For 17 films with (10-10) faces, the table gives the band gap, electron affinity, ionisation energy and mean nearest-neighbour distance as calculated with PBE using the unnamed code.

```
crystal            crystal structure                     film  band gap (eV)  electron affinity (eV)  ionisation energy (eV)  mean nearest-neighbour distance (Å)
Cs2BrCl(10-10)                  R-3m                    5.9 Å          3.912                   1.447                   5.360                                3.448
AlN(10-10)                  wurtzite                   10.8 Å          2.626                   3.006                   5.632                                1.848
V2Tl4O7(10-10)                 P-3m1                    5.3 Å          2.598                   3.196                   5.794                                1.973
Al5InN6(10-10)                  P31m                   14.4 Å          2.440                   3.567                   6.008                                1.891
ZnS(10-10)                    P6_3mc                   10.0 Å          1.915                   3.937                   5.851                                2.281
CdTe(10-10)                 wurtzite                    4.0 Å          1.710                   3.664                   5.374                                2.796
CdS(10-10)                  wurtzite                    7.3 Å          1.615                   4.346                   5.961                                2.482
AlAs(10-10)                 wurtzite                   17.4 Å          1.553                   3.754                   5.307                                2.455
MgTe(10-10)                NiAs type                    7.3 Å          1.535                   4.102                   5.636                                2.935
MgZn4O5(10-10)                     –  14 Å, Mg at the surface          1.120                   3.954                   5.075                                1.956
GaAs(10-10)                 wurtzite                    7.0 Å          1.100                   3.872                   4.971                                2.438
ZnO(10-10)                  wurtzite                   14.2 Å          0.848                   4.946                   5.794                                1.952
HgTe(10-10)                   P3_221                   17.8 Å          0.800                   4.196                   4.996                                2.734
LiMgP(10-10)                   P-62m                   11.3 Å          0.641                   3.127                   3.768                                2.530
MgCdO2(10-10)                   R-3m                    5.4 Å          0.490                   3.837                   4.328                                2.003
Ga6Sb3AsP2(10-10)               P31m                    6.2 Å          0.488                   4.543                   5.030                                2.454
AlInCu2O4(10-10)               P-3m1                   13.5 Å          0.343                   4.551                   4.894                                1.904
```

In most cases, a crystal with a higher ionisation energy also has a larger band gap. Compared with Cs2BrCl(10-10), CdS(10-10) has the higher ionisation energy (5.961 eV against 5.360 eV) and still the smaller band gap (1.615 eV against 3.912 eV). The tendency also fails for ZnO(10-10) compared with AlAs(10-10). Although ZnO(10-10) has a higher ionisation energy, 5.794 eV against 5.307 eV, its band gap is smaller: 0.848 eV against 1.553 eV.